### Results for crystals that contain magnesium: density, band gap, effective hole mass and maximum zone-centre phonon frequency without LO shift

Calculated values of density, band gap, effective hole mass and maximum zone-centre phonon frequency without LO shift are reported here for 17 crystals that contain magnesium. All calculations used r2SCAN as implemented in the unnamed code.

| crystal | density (g/cm³) | band gap (eV) | hole mass (mₑ) | max. phonon at Γ, no LO shift (cm⁻¹) |
|---|---|---|---|---|
| CaMgC4 (Cmmm) | 2.06 | 2.28 | 1.4 | 1987.5 |
| Mg2Zn2SeS3 (P3m1) | 3.36 | 2.45 | 0.5 | 401.5 |
| Mg2ZnSe2S (I-4m2) | 3.52 | 2.75 | 0.5 | 342.4 |
| MgO (rock salt) | 3.60 | 5.68 | 0.9 | 399.4 |
| Mg2AsN3 (Cmc2_1) | 3.83 | 3.26 | 1.3 | 838.4 |
| MgAlGaSe4 (I-4) | 4.04 | 2.93 | 0.7 | 363.9 |
| BaMgSO (Cmcm) | 4.25 | 3.02 | 0.8 | 670.7 |
| Mg2ZnCdO4 (Amm2) | 4.49 | 2.01 | 2.3 | 603.9 |
| MgNb2O6 (C2/m) | 4.56 | 4.39 | 2.4 | 870.7 |
| MgZn3Se4 (P3m1) | 4.72 | 2.05 | 0.4 | 320.7 |
| MgZnSnO3 (P3m1) | 4.78 | 1.31 | 4.0 | 571.7 |
| MgCdO2 (I-42d) | 5.06 | 1.67 | 1.0 | 550.0 |
| MgZn5Te6 (Pmm2) | 5.26 | 1.90 | 0.3 | 270.4 |
| MgZnO2 (P-3m1) | 5.31 | 2.63 | 1.3 | 666.4 |
| MgZnHgTe3 (P3m1) | 5.72 | 0.76 | 0.2 | 260.9 |
| MgPb2S3 (P-3m1) | 6.28 | 0.73 | 0.3 | 285.2 |
| MgCd2WO6 (I4/m) | 7.65 | 2.39 | 2.6 | 874.0 |

A larger effective hole mass mostly goes with a higher maximum zone-centre phonon frequency without LO shift in this table. The tendency does not hold for MgZnSnO3 compared with CaMgC4. With effective hole mass values of 4.0 mₑ and 1.4 mₑ, their maximum zone-centre phonon frequencies without LO shift are 571.7 cm⁻¹ and 1987.5 cm⁻¹, so the maximum zone-centre phonon frequency without LO shift of MgZnSnO3 is lower. The effective hole mass ranges from 0.2 mₑ for MgZnHgTe3 to 4.0 mₑ for MgZnSnO3.